**Calculated formation energy and mean nearest-neighbour distance of crystals of space group Cm**

In the table below are the formation energy and mean nearest-neighbour distance of 17 crystals of space group Cm. These values were not taken from elsewhere but calculated by us with rev-vdW-DF2 in CP2K 2026.2. The column for mean atomic mass is derived from the formulas alone and required no calculation.

```
crystal,mean atomic mass (u),formation energy (eV/atom),mean nearest-neighbour distance (Å)
In2B2AsN3,46.03,0.04,1.76
Si2SnC,46.72,0.35,2.10
ZrHf2Ti3N6,56.32,-1.99,2.14
Zr2VWN4,59.16,-1.19,2.16
TaWCN,97.70,-0.80,2.18
Hf4TaNb2C7,83.20,-0.98,2.26
NbMoS4,52.85,-1.14,2.44
Si2GeSn,61.88,0.13,2.46
NbMoSe4,84.12,-0.75,2.58
Ge7Sn3Pb2,106.58,0.17,2.62
ZrHfTiTe2Se4,98.74,-1.16,2.67
Mo3SnTe6Se2,110.84,-0.12,2.70
In5Sb2As3,104.24,-0.12,2.72
AlIn2Sb3,103.65,-0.10,2.77
NbMoTe4,116.54,-0.35,2.78
Sc2Sb2Te3Se3,95.31,-0.77,2.81
Ge2BiSb3Te8,124.31,-0.02,3.01
```

The formation energy ranges from -1.99 eV/atom for ZrHf2Ti3N6 up to 0.35 eV/atom for Si2SnC. Knowing the formation energy of a crystal in this table tells us little about its mean atomic mass. Along NbMoS4 -1.14 eV/atom, NbMoSe4 -0.75 eV/atom, NbMoTe4 -0.35 eV/atom, where only one element is replaced by the next one down its group, each step brings a rise in the formation energy. The 3 crystals that contain zirconium have a mean formation energy of -1.45 eV/atom, against -0.32 eV/atom for the remaining ones.